Here are 17 crystals that contain fluorine. Their density, minimum optical phonon frequency and formation energy were calculated with SevenNet-0 in SevenNet 0.13.0.

```
crystal              density (g/cm³)  min. optical phonon at Γ (cm⁻¹)  formation energy (eV/atom)
YHF (half-Heusler)              4.33                           229.34                       -1.95
CaHfO2F2 (R3m)                  6.40                           125.65                       -3.58
SrEuNF (R3m)                    6.13                            84.34                       -1.95
Cs2LiLaF6 (Fm-3m)               4.60                            65.21                       -3.29
LaH2F (P6/mmm)                  3.77                            54.11                       -1.69
Cs2ClF (R-3m)                   3.74                            39.99                       -2.30
Ba3Sc2O5F2 (I4/mmm)             5.18                            38.68                       -3.38
BaCdSbF (P4/nmm)                6.09                            37.80                       -1.80
Ca2NF (P-3m1)                   2.92                           -41.70                       -2.00
Hg2AsF (P3m1)                   8.63                           -51.16                       -0.41
LiGaF4 (R-3m)                   4.13                           -55.28                       -2.54
RbCaCO3F (P-6m2)                3.10                           -71.30                       -2.45
Tl2BrF (P4/mmm)                 6.68                          -106.95                       -1.22
RbNaMgF4 (P4/mmm)               2.81                          -117.58                       -2.87
BaCuOF (P4/nmm)                 6.01                          -147.92                       -2.01
HfSn3F10 (Pmmm)                 6.19                          -197.67                       -2.66
RbZnCO3F (P-6m2)                3.95                          -308.98                       -1.69
```

YHF has the highest minimum optical phonon frequency (229.34 cm⁻¹), RbZnCO3F the lowest (-308.98 cm⁻¹). Here the minimum optical phonon frequency and the formation energy look unrelated. Split the table: the 3 crystals that contain rubidium average -165.95 cm⁻¹ in minimum optical phonon frequency, the others 5.32 cm⁻¹. Any negative phonon frequency in the table is really an imaginary frequency, so this form of the structure is not stable.